Calculations with MACE-MPA-0 in MACE were carried out for 15 crystals that contain aluminium, and the resulting volume per atom and longitudinal speed of sound are tabulated below.

```
crystal,structure,volume per atom (Å³),longitudinal speed of sound (km/s)
AlGa2In3Sb6,Cm,32.84,3.7
Al2GaInSb4,Pmm2,31.28,4.1
Al2In6SbAs7,Amm2,28.73,4.1
AlInPt6,P4/mmm,15.90,4.1
AlSb,Pa-3,27.78,4.2
Al3NiCuPt,Amm2,13.58,5.0
Al7Ir3WMo,P312,14.68,5.2
Na3Al2AgB2S8,C2,19.55,5.4
ScAlBi2O6,P4/mmm,12.36,5.9
MgAl,WC type,19.71,6.0
GdAlGa2O6,R3,10.66,6.3
BaHfAl2O6,P4/mmm,10.84,6.5
NbAlO4,C2/m,12.31,7.9
Sc3AlGaInN6,Cm,10.94,8.0
AlGaB4N6,Pm,7.57,10.8
```

The largest volume per atom in the table is found for AlGa2In3Sb6, at 32.84 Å³, and the smallest volume per atom for AlGaB4N6, at 7.57 Å³. A tendency can be seen in the table: where the volume per atom is larger, the longitudinal speed of sound is usually lower. If MgAl is compared with Al3NiCuPt, the tendency is seen to be reversed. The volume per atom of MgAl (19.71 Å³) is larger than that of Al3NiCuPt (13.58 Å³), whereas its longitudinal speed of sound (6.0 km/s) is higher than that of Al3NiCuPt (5.0 km/s). A mean volume per atom of 30.16 Å³ is obtained for the 4 crystals that contain antimony, and one of 13.46 Å³ for the rest.